Below are the band gap and elastic constant C13 of 8 crystals that contain fluorine. All values come from calculations with PBEsol in VASP 6.6.1.

```json
[
  {"crystal": "BaCaF4", "structure": "R-3m", "band gap (eV)": 6.37, "C13 (GPa)": 54.22},
  {"crystal": "BaAlS2F", "structure": "P4/mmm", "band gap (eV)": 0.00, "C13 (GPa)": 52.93},
  {"crystal": "Rb2MgZnF6", "structure": "P4/mmm", "band gap (eV)": 4.43, "C13 (GPa)": 50.39},
  {"crystal": "LiAg3H4F8", "structure": "R-3m", "band gap (eV)": 1.74, "C13 (GPa)": 39.67},
  {"crystal": "Li3AgH4F8", "structure": "R-3m", "band gap (eV)": 3.10, "C13 (GPa)": 32.30},
  {"crystal": "BaIF", "structure": "P4/nmm", "band gap (eV)": 3.77, "C13 (GPa)": 27.23},
  {"crystal": "Li3Cl2F", "structure": "I4/mmm", "band gap (eV)": 6.05, "C13 (GPa)": 16.56},
  {"crystal": "ScH2F", "structure": "P4/mmm", "band gap (eV)": 2.00, "C13 (GPa)": 8.58}
]
```

- For these crystals, knowing the elastic constant C13 says little about the band gap.
- On average, the band gap is 2.28 eV for the 3 crystals that contain hydrogen and 4.12 eV for the rest.
- At 6.37 eV, the band gap of BaCaF4 is the largest in the set. That of BaAlS2F, 0.00 eV, is the smallest.

It remains open from calculations of this kind whether all these crystals can be made, since some exist only on paper.